# Table of minimum direct gap, formation energy, volume per atom and density for crystals that contain oxygen

Listed below are the minimum direct gap, formation energy, volume per atom and density of 12 crystals that contain oxygen. The numbers come from calculations with PBE as the method and VASP 6.6.1 as the code.

```json
[
  {"crystal": "ZrSiO4", "structure": "F-43m", "minimum direct gap (eV)": 4.89, "formation energy (eV/atom)": -3.04, "volume per atom (Å³)": 23.766, "density (g/cm³)": 2.1},
  {"crystal": "SiO2", "structure": "P6_222", "minimum direct gap (eV)": 5.73, "formation energy (eV/atom)": -2.80, "volume per atom (Å³)": 14.026, "density (g/cm³)": 2.4},
  {"crystal": "GeSnO4", "structure": "P6_3mc", "minimum direct gap (eV)": 1.81, "formation energy (eV/atom)": -1.35, "volume per atom (Å³)": 25.183, "density (g/cm³)": 2.8},
  {"crystal": "SrBe3O4", "structure": "P-62c", "minimum direct gap (eV)": 4.11, "formation energy (eV/atom)": -2.77, "volume per atom (Å³)": 10.425, "density (g/cm³)": 3.6},
  {"crystal": "LiScAs2O7", "structure": "C2", "minimum direct gap (eV)": 3.55, "formation energy (eV/atom)": -1.94, "volume per atom (Å³)": 12.976, "density (g/cm³)": 3.6},
  {"crystal": "YAl3O6", "structure": "Pm", "minimum direct gap (eV)": 3.68, "formation energy (eV/atom)": -3.02, "volume per atom (Å³)": 11.233, "density (g/cm³)": 3.9},
  {"crystal": "BaSrBi4O12", "structure": "P2/m", "minimum direct gap (eV)": 1.29, "formation energy (eV/atom)": -1.38, "volume per atom (Å³)": 17.484, "density (g/cm³)": 6.6},
  {"crystal": "CaZrHfPbO6", "structure": "F-43m", "minimum direct gap (eV)": 3.14, "formation energy (eV/atom)": -2.86, "volume per atom (Å³)": 14.250, "density (g/cm³)": 7.1},
  {"crystal": "SrCaPt3O8", "structure": "R3m", "minimum direct gap (eV)": 0.88, "formation energy (eV/atom)": -1.38, "volume per atom (Å³)": 14.172, "density (g/cm³)": 7.6},
  {"crystal": "CsNaTa2O6", "structure": "P4/mmm", "minimum direct gap (eV)": 2.23, "formation energy (eV/atom)": -2.52, "volume per atom (Å³)": 13.379, "density (g/cm³)": 7.6},
  {"crystal": "ZrHfO4", "structure": "I4_1/amd", "minimum direct gap (eV)": 3.48, "formation energy (eV/atom)": -3.43, "volume per atom (Å³)": 11.023, "density (g/cm³)": 8.4},
  {"crystal": "NaAu7O4", "structure": "C2/m", "minimum direct gap (eV)": 0.57, "formation energy (eV/atom)": -0.17, "volume per atom (Å³)": 18.499, "density (g/cm³)": 11.0}
]
```

Of all crystals in the table, SiO2 has the largest minimum direct gap, at 5.73 eV, and NaAu7O4 the smallest, at 0.57 eV. The minimum direct gap and the formation energy move mostly in opposite directions: a larger minimum direct gap usually goes with a lower formation energy. Compare SiO2 with ZrHfO4: although SiO2 has the larger minimum direct gap, 5.73 eV as opposed to 3.48 eV, its formation energy (-2.80 eV/atom) is higher than that of ZrHfO4 (-3.43 eV/atom).